# Minimum direct gaps across a set of crystals of two elements

For 8 crystals of two elements, we collect here the minimum direct gaps as calculated with WC using FLEUR MaX-R8.1. The geometries were taken from an earlier relaxation carried out with PBEsol. The mean atomic mass in the table requires no calculation, since it follows from the formula.

| crystal | structure | minimum direct gap (eV) | mean atomic mass (u) |
|---|---|---|---|
| Si3N4 | Fd-3m | 3.339 | 20 |
| Al2O3 | Pbcn | 5.519 | 20 |
| KF | rock salt | 6.262 | 29 |
| K3As | Fm-3m | 0.725 | 48 |
| PtO2 | Pnnm | 0.906 | 76 |
| OsSe2 | Pnnm | 0.759 | 116 |
| TlCl | rock salt | 2.096 | 120 |
| PbTe | rock salt | 0.639 | 167 |

The minimum direct gap spans from 0.639 eV for PbTe up to 6.262 eV for KF. Broadly, crystals with a higher mean atomic mass tend to have a smaller minimum direct gap. Not every crystal follows this pattern. Compare TlCl and K3As, whose mean atomic mass values are 120 u and 48 u, respectively. Although the mean atomic mass of TlCl is higher, its minimum direct gap (2.096 eV) is larger than that of K3As (0.725 eV).